# Calculated surface energy and density of states near the Fermi level of films with (110) faces that contain ruthenium

This table lists 15 films with (110) faces that contain ruthenium together with their surface energy and density of states near the Fermi level, each computed with PBEsol as implemented in VASP 6.6.1.

| crystal | crystal structure | film | surface energy (J/m²) | DOS within 0.2 eV of the Fermi level (states/eV per atom) |
|---|---|---|---|---|
| Ta2CoRu(110) | P4/mmm | 4.3 Å | 2.4 | 0.841 |
| Fe2PdRu(110) | P4/mmm | 4.2 Å | 2.2 | 1.527 |
| TiGaNiRu(110) | P4mm | 8.7 Å | 1.8 | 0.503 |
| TaAlRu2(110) | P4/mmm | 4.4 Å | 2.6 | 0.929 |
| AlRu(110) | CsCl type | 8.5 Å | 2.5 | 0.887 |
| Al5Cu3Ru2(110) | C2/m | 4.0 Å | 2.0 | 0.566 |
| Ru(110) | fcc | 6.7 Å | 3.3 | 1.166 |
| AlGaIrRu(110) | P4mm | 4.2 Å | 2.3 | 1.100 |
| NiRu(110) | P4/mmm | 5.4 Å | 2.9 | 1.618 |
| V2FeRu(110) | P4/mmm | 8.3 Å | 2.7 | 1.107 |
| ZrRu(110) | CsCl type | 18.3 Å | 2.3 | 0.524 |
| TiCuRu2(110) | P4/mmm | 4.3 Å | 2.1 | 0.941 |
| Al5Ni2IrRu2(110) | P4mm | 8.4 Å | 2.2 | 0.618 |
| CoRu(110) | P4/mmm | 7.2 Å | 3.2 | 1.569 |
| Al5Co4Ru(110) | P4/mmm | 8.1 Å | 2.5 | 0.859 |

A higher surface energy is, for the most part, accompanied by a higher density of states near the Fermi level. TaAlRu2(110) and Fe2PdRu(110) run counter to this tendency. The surface energy of TaAlRu2(110) (2.6 J/m²) exceeds that of Fe2PdRu(110) (2.2 J/m²), whereas the density of states near the Fermi level of TaAlRu2(110) (0.929 states/eV per atom) is lower than that of Fe2PdRu(110) (1.527 states/eV per atom). A further exception is found for Ta2CoRu(110) and TiCuRu2(110): Ta2CoRu(110) has the higher surface energy of the two (2.4 J/m² against 2.1 J/m²), yet its density of states near the Fermi level (0.841 states/eV per atom) is lower than that of TiCuRu2(110) (0.941 states/eV per atom).